Crystals of space group P-43m: calculated mean nearest-neighbour distance, formation energy and density

The following values of mean nearest-neighbour distance, formation energy and density were obtained from SCAN calculations in VASP 6.6.1 for 12 crystals of space group P-43m. The mean atomic masses are obtained from the formulas, not from the calculations.

| crystal | mean atomic mass (u) | mean nearest-neighbour distance (Å) | formation energy (eV/atom) | density (g/cm³) |
|---|---|---|---|---|
| GaIn3Sb4 | 112.7 | 2.74 | -0.1620 | 5.64 |
| In4SbAs3 | 100.7 | 2.67 | -0.2720 | 5.61 |
| In4As3P | 89.4 | 2.59 | -0.3227 | 5.40 |
| GaIn3As4 | 89.2 | 2.54 | -0.3219 | 5.54 |
| GaIn3P4 | 67.3 | 2.45 | -0.3450 | 4.61 |
| Mg3Cd5Si4 | 62.3 | 2.73 | 0.0510 | 4.89 |
| Ga3InP4 | 56.0 | 2.39 | -0.4048 | 4.34 |
| Si3As4 | 54.8 | 2.39 | -0.0334 | 4.25 |
| Al4As3P | 45.5 | 2.41 | -0.6335 | 3.40 |
| Mg7CdSi4 | 32.9 | 2.73 | -0.1479 | 2.60 |
| Si5C3 | 22.1 | 1.99 | 0.1311 | 2.93 |
| B4PN3 | 14.5 | 1.66 | -0.6688 | 3.31 |

- The mean nearest-neighbour distance ranges from 1.66 Å for B4PN3 to 2.74 Å for GaIn3Sb4.
- The mean nearest-neighbour distance broadly follows the mean atomic mass: where the mean atomic mass is higher, the mean nearest-neighbour distance is mostly larger too.
- An exception is found in GaIn3P4 and Mg7CdSi4: although the mean atomic mass of GaIn3P4 is higher (67.3 u against 32.9 u), its mean nearest-neighbour distance is smaller than that of Mg7CdSi4 (2.45 Å against 2.73 Å).
- For GaIn3P4 2.45 Å, GaIn3As4 2.54 Å, GaIn3Sb4 2.74 Å, where one element is replaced by the next one down its group, the mean nearest-neighbour distance increases at each step.